Computed ionisation energy and electron affinity in films that contain antimony

For 13 films that contain antimony, we collect here the ionisation energy and electron affinity as obtained from LDA calculations carried out in SIESTA 5.4.2. The crystal structures entering these calculations had been relaxed with PBE in a prior step.

| crystal | crystal structure | film | ionisation energy (eV) | electron affinity (eV) |
|---|---|---|---|---|
| SrTiNi2Sb2(11-20) | R3m | 4.3 Å | 3.5 | 3.150 |
| BaMg2Sb2(10-11) | P-3m1 | 14.9 Å | 4.6 | 3.648 |
| PtSb2(001) | Pa-3 | 6.5 Å | 4.8 | 4.721 |
| GaInSbAs(11-20) | R3m | 8.8 Å | 4.8 | 4.121 |
| Al2Ga3Sb2As3(100) | I-4m2 | 8.4 Å | 4.9 | 4.168 |
| Al4GaSb5(11-20) | R3m | 6.6 Å | 4.9 | 4.829 |
| Ga3InSb4(11-20) | R3m | 4.5 Å | 4.9 | 3.931 |
| InSb(11-20) | wurtzite | 7.0 Å | 5.0 | 4.274 |
| InAlSb2(11-20) | R3m | 4.5 Å | 5.1 | 3.833 |
| Al2GaSb3(11-20) | P3m1 | 4.4 Å | 5.1 | 3.765 |
| Al2InSb3(11-20) | P3m1 | 4.5 Å | 5.1 | 3.738 |
| Al2InSb2As(11-20) | P3m1 | 4.4 Å | 5.2 | 3.746 |
| Al2SbP(010) | Cm | 6.2 Å | 5.3 | 5.111 |

There is no evident connection here between the ionisation energy and the electron affinity. The electron affinity ranges from 3.150 eV for SrTiNi2Sb2(11-20) to 5.111 eV for Al2SbP(010).